### Gallium-doped crystals, calculated change in volume per atom, substitution energy, maximum gap near the Fermi level and distance to the site's neighbours

The table lists change in volume per atom, substitution energy, maximum gap near the Fermi level and distance to the site's neighbours for 13 gallium-doped crystals. All values were calculated with PBE in VASP 6.6.1.

| crystal | crystal structure | defect | change in volume (%) | substitution energy (eV) | max. gap near the Fermi level (eV) | mean distance to neighbours (Å) |
|---|---|---|---|---|---|---|
| Si3N4 | I-43d | Ga-doped, cell of 28 atoms | 2.2 | 3.0 | 3.877 | 1.92 |
| SiGeO4 | Cmmm | Ga-doped, +1.6% biaxial strain in the (001) plane, cell of 24 atoms | 0.5 | 1.0 | 2.733 | 1.97 |
| Mg4SiSnO8 | F-43m | Ga-doped, cell of 28 atoms | 1.8 | 3.7 | 2.260 | 2.12 |
| ScZnInO4 | Imma | Ga-doped, cell of 28 atoms | −1.4 | 4.2 | 2.055 | 2.07 |
| MgTe | wurtzite | Ga-doped, cell of 36 atoms | 0.3 | 1.9 | 1.269 | 2.85 |
| SiC | I-4m2 | Ga-doped, −1.2% biaxial strain in the (001) plane, cell of 32 atoms | 0.9 | 2.6 | 1.229 | 2.00 |
| YScInN3 | Imm2 | Ga-doped, cell of 30 atoms | −1.0 | −0.2 | 1.169 | 2.35 |
| MgZn2O3 | P3m1 | Ga-doped, cell of 36 atoms | 0.6 | −0.1 | 1.008 | 1.92 |
| ZrSiC2 | P3m1 | Ga-doped, cell of 32 atoms | 1.5 | 1.8 | 0.948 | 2.12 |
| Mg2Zn5O7 | R3m | Ga-doped, cell of 42 atoms | 0.6 | 0.0 | 0.577 | 1.92 |
| InP | zinc blende | Ga-doped, cell of 32 atoms | −1.4 | −0.2 | 0.482 | 2.42 |
| Si4Ge | R-3m | Ga-doped, cell of 30 atoms | 0.0 | 0.5 | 0.326 | 2.42 |
| MgZn4CdO6 | P3m1 | Ga-doped, cell of 36 atoms | 0.3 | −0.6 | 0.293 | 1.92 |

A larger maximum gap near the Fermi level tends to go with a higher substitution energy. This is a tendency, not a strict rule. Ga-doped YScInN3 and Ga-doped Si4Ge go against this tendency. Ga-doped YScInN3 has the larger maximum gap near the Fermi level of the two (1.169 eV against 0.326 eV). Yet its substitution energy is lower: −0.2 eV against 0.5 eV. The maximum gap near the Fermi level ranges from 0.293 eV for Ga-doped MgZn4CdO6 to 3.877 eV for Ga-doped Si3N4. Only neutral defects are considered. The reference for exchanged atoms is the pure elements.